For this table we took 17 crystals that contain cobalt and ran PBEsol calculations in FLEUR to get their net spin moments per atom. The mean atomic mass column came from the formulas, not from the calculations.

| crystal | structure | net moment per atom (μB) | mean atomic mass (u) |
|---|---|---|---|
| Ta4CoRu | P4/mmm | 0.08 | 147 |
| MnFeCo2Pt4 | Pmm2 | 1.37 | 126 |
| CoIr | P4/mmm | 0.46 | 126 |
| CoIrMo2 | P3m1 | 0.16 | 111 |
| CoCu2Pt | Pmmm | 0.52 | 95 |
| LaCoPtSi2 | I-4m2 | 0.20 | 90 |
| FeCo2Pd3 | Pmm2 | 1.25 | 82 |
| TaNb2Co3SiGe2 | Amm2 | 0.13 | 80 |
| InCoNi | P3m1 | 0.00 | 77 |
| Nb4Co7Ge6 | Im-3m | 0.25 | 72 |
| Co4Pd | I4/mmm | 1.40 | 68 |
| FeCoNiCu | Pmm2 | 1.18 | 59 |
| FeCo7 | P-6m2 | 1.66 | 59 |
| Mn2GaCo4Si | P4/nmm | 1.13 | 55 |
| BaCoO3 | P6_3/mmc | 0.20 | 49 |
| CoSnO3 | R32 | 0.60 | 45 |
| CoNi5O6 | P-3m1 | 0.08 | 37 |

For net spin moment per atom, the range ran from 0.00 μB for InCoNi up to 1.66 μB for FeCo7. Knowing the net spin moment per atom of a crystal in this set told us little about its mean atomic mass. Among the 4 crystals that contain iron, the average net spin moment per atom was 1.36 μB, against 0.40 μB among all the others.